The table lists 11 crystals that contain zinc with their effective hole mass and volume per atom. All values were calculated with WC in SIESTA.

| crystal | hole mass (mₑ) | volume per atom (Å³) |
|---|---|---|
| Zn2Cd3Te5 (R3m) | 0.178 | 32.1 |
| MgZn2Al3Sb3Te3 (Cm) | 0.194 | 30.1 |
| MgZn2CdTe3Se (Pm) | 0.479 | 29.7 |
| Mg2Zn2Te3Se (Pmm2) | 0.545 | 29.5 |
| Mg2Zn3CdSe6 (P3m1) | 0.403 | 25.1 |
| Na2ZnS2 (P2_1/c) | 0.721 | 21.1 |
| Mg2Zn3Cd3O8 (Pm) | 0.419 | 13.5 |
| MgZn2CdO4 (I-42m) | 0.509 | 12.9 |
| Zn3GaInO6 (R3m) | 0.949 | 11.9 |
| MgZn3O4 (Pm) | 0.635 | 11.9 |
| HfZn2SiO6 (R3) | 3.158 | 10.0 |

The effective hole mass ranges from 0.178 mₑ for Zn2Cd3Te5 to 3.158 mₑ for HfZn2SiO6. The volume per atom mostly falls as the effective hole mass rises. Crystals with a larger effective hole mass usually show a smaller volume per atom. Against the trend, the volume per atom of Mg2Zn2Te3Se is larger than that of Mg2Zn3Cd3O8, at 29.5 Å³ against 13.5 Å³. This holds although the effective hole mass of Mg2Zn2Te3Se is larger, at 0.545 mₑ against 0.419 mₑ. MgZn2CdTe3Se and Mg2Zn3CdSe6 form one more exception. With 0.479 mₑ, MgZn2CdTe3Se has a larger effective hole mass than Mg2Zn3CdSe6 with 0.403 mₑ. Even so, MgZn2CdTe3Se has a larger volume per atom, at 29.7 Å³ against 25.1 Å³. The 7 crystals that contain magnesium have a mean effective hole mass of 0.455 mₑ. The other crystals have a mean of 1.252 mₑ.